**Crystals of space group P2_1/c and their computed mean nearest-neighbour distance and formation energy**

The table below lists 7 crystals of space group P2_1/c together with their mean nearest-neighbour distance and formation energy, all of which were calculated with PBEsol in VASP 6.6.1.

| crystal | mean nearest-neighbour distance (Å) | formation energy (eV/atom) |
|---|---|---|
| HfMoO4 | 2.019 | -2.7013 |
| CrPbO4 | 1.792 | -1.7219 |
| Zn3Sb2O8 | 1.926 | -1.3419 |
| SrVN2 | 1.997 | -1.1970 |
| CoAs2 | 2.310 | -0.3917 |
| OsSbS | 2.420 | -0.3291 |
| PtSeS | 2.291 | -0.2927 |

Crystals with a larger mean nearest-neighbour distance tend to have a higher formation energy as well, although this is a tendency rather than a strict rule. HfMoO4 and Zn3Sb2O8 run against this tendency. HfMoO4 has the larger mean nearest-neighbour distance (2.019 Å against 1.926 Å), while its formation energy of -2.7013 eV/atom is lower than the -1.3419 eV/atom of Zn3Sb2O8. Among the crystals in the table, 3 contain oxygen. Their mean formation energy is -1.9217 eV/atom, whereas the mean for the others is -0.5526 eV/atom. Although HfMoO4 and SrVN2 hardly differ in mean nearest-neighbour distance (2.019 Å and 1.997 Å), they are clearly apart in formation energy, the values being -2.7013 eV/atom for HfMoO4 and -1.1970 eV/atom for SrVN2.